The table below lists the density, bulk modulus and Young's modulus of 8 crystals of space group Cmmm, all calculated with PET-OMAD-S in UPET.

```json
[
  {"crystal": "SrLaCu4Si4", "density (g/cm³)": 5.9, "bulk modulus (GPa)": 96.5, "Young's modulus (GPa)": 155},
  {"crystal": "Al3Rh2Ir", "density (g/cm³)": 10.1, "bulk modulus (GPa)": 203.0, "Young's modulus (GPa)": 268},
  {"crystal": "LuYOs4Si4", "density (g/cm³)": 11.6, "bulk modulus (GPa)": 165.2, "Young's modulus (GPa)": 197},
  {"crystal": "W3MoSi8", "density (g/cm³)": 9.0, "bulk modulus (GPa)": 212.1, "Young's modulus (GPa)": 395},
  {"crystal": "NbWMo2", "density (g/cm³)": 12.2, "bulk modulus (GPa)": 238.0, "Young's modulus (GPa)": 230},
  {"crystal": "Zr4ZnAg", "density (g/cm³)": 7.4, "bulk modulus (GPa)": 96.6, "Young's modulus (GPa)": 71},
  {"crystal": "YSc6InN8", "density (g/cm³)": 5.2, "bulk modulus (GPa)": 192.4, "Young's modulus (GPa)": 330},
  {"crystal": "ZrHf2NbN4", "density (g/cm³)": 11.0, "bulk modulus (GPa)": 258.4, "Young's modulus (GPa)": 359}
]
```

As a broad tendency, the crystals with the higher bulk modulus are also those with the higher Young's modulus, but the tendency admits exceptions. Exceptions exist, and NbWMo2 and YSc6InN8 provide one. Although NbWMo2 has the higher bulk modulus of the two, 238.0 GPa against 192.4 GPa, its Young's modulus of 230 GPa is lower than that of YSc6InN8, 330 GPa. The highest bulk modulus in the table belongs to ZrHf2NbN4 (258.4 GPa), the lowest to SrLaCu4Si4 (96.5 GPa). It should be kept in mind that such calculations say nothing about whether each of these crystals can actually be made. Some of them exist only on paper.